Below are 9 indium-doped crystals that contain arsenic. For each one, the table shows the gap between filled and empty levels and substitution energy that come out of our r2SCAN calculations in VASP.

<table>
<tr><th>crystal</th><th>crystal structure</th><th>defect</th><th>gap between filled and empty levels (eV)</th><th>substitution energy (eV)</th></tr>
<tr><td>KHgAs</td><td>P6_3/mmc</td><td>In-doped, cell of 24 atoms</td><td>0.0</td><td>0.2</td></tr>
<tr><td>BeCdGe2As4</td><td>I-4</td><td>In-doped, cell of 40 atoms</td><td>0.0</td><td>0.3</td></tr>
<tr><td>GaAs</td><td>zinc blende</td><td>In-doped, cell of 54 atoms</td><td>0.9</td><td>0.3</td></tr>
<tr><td>Ga5As4P</td><td>Cm</td><td>In-doped, cell of 30 atoms</td><td>1.1</td><td>0.3</td></tr>
<tr><td>Ga6Sb2AsP3</td><td>C2</td><td>In-doped, cell of 36 atoms</td><td>0.7</td><td>0.3</td></tr>
<tr><td>Zn2SiGeAs4</td><td>I-4</td><td>In-doped, cell of 32 atoms</td><td>0.0</td><td>0.4</td></tr>
<tr><td>AlGaAsP</td><td>P3m1</td><td>In-doped, cell of 32 atoms</td><td>1.4</td><td>0.5</td></tr>
<tr><td>Ba2ZnAsN</td><td>P2_1/m</td><td>In-doped, cell of 40 atoms</td><td>0.0</td><td>0.9</td></tr>
<tr><td>Al5B2As5P2</td><td>R3m</td><td>In-doped, cell of 42 atoms</td><td>0.4</td><td>1.0</td></tr>
</table>

We find no clear link between gap between filled and empty levels and substitution energy across this table. If we split the table, the 4 crystals that contain gallium average 1.0 eV in gap between filled and empty levels, while the rest average 0.1 eV.

Each defect is neutral, and we count its energy with atoms going to or coming from the pure elements.